Properties of carbon vacancies: defect formation energy and maximum shift of a host atom

Calculated values of defect formation energy and maximum shift of a host atom are given below for 10 carbon vacancies. All calculations were performed with MACE-MPA-0 in MACE.

```
crystal	crystal structure	defect	defect formation energy (eV)	max. shift of a host atom (Å)
Ta2C	CdI2 type	C vacancy, cell of 26 atoms	0.697	0.036
Zr4Al2CO	P-3m1	C vacancy, cell of 31 atoms	2.760	0.053
MgPbC2N4	C2/m	C vacancy, cell of 31 atoms	1.599	0.862
WC	WC type	C vacancy, −3% biaxial strain in the (0001) plane, cell of 35 atoms	1.579	0.019
Mo3PC2	R32	C vacancy, cell of 23 atoms	0.629	0.072
Hf3Ti3C2N4	Cm	C vacancy (next to 4 Hf and 2 Ti), cell of 35 atoms	1.909	0.154
ZrTa5C6	P-3m1	C vacancy (site 2 of 3), cell of 35 atoms	0.386	0.092
Si4Ge3C	Amm2	C vacancy, cell of 31 atoms	0.792	0.260
ZrTiC2	P4/mmm	C vacancy (next to 4 Ti and 2 Zr), cell of 31 atoms	0.304	0.176
Si2SnC3	P3m1	C vacancy (site 4 of 6), cell of 35 atoms	2.972	0.195
```

Across the table, the maximum shift of a host atom shows no clear dependence on the defect formation energy. At the top of the range in maximum shift of a host atom stands the C vacancy in MgPbC2N4 with 0.862 Å. At the bottom stands the C vacancy in WC with 0.019 Å. For the C vacancy in MgPbC2N4 and the C vacancy in WC, the values of defect formation energy lie close together (1.599 eV, 1.579 eV), whereas those of maximum shift of a host atom do not (0.862 Å, 0.019 Å).

Defect energies are given for neutral defects, with atoms exchanged with the pure elements.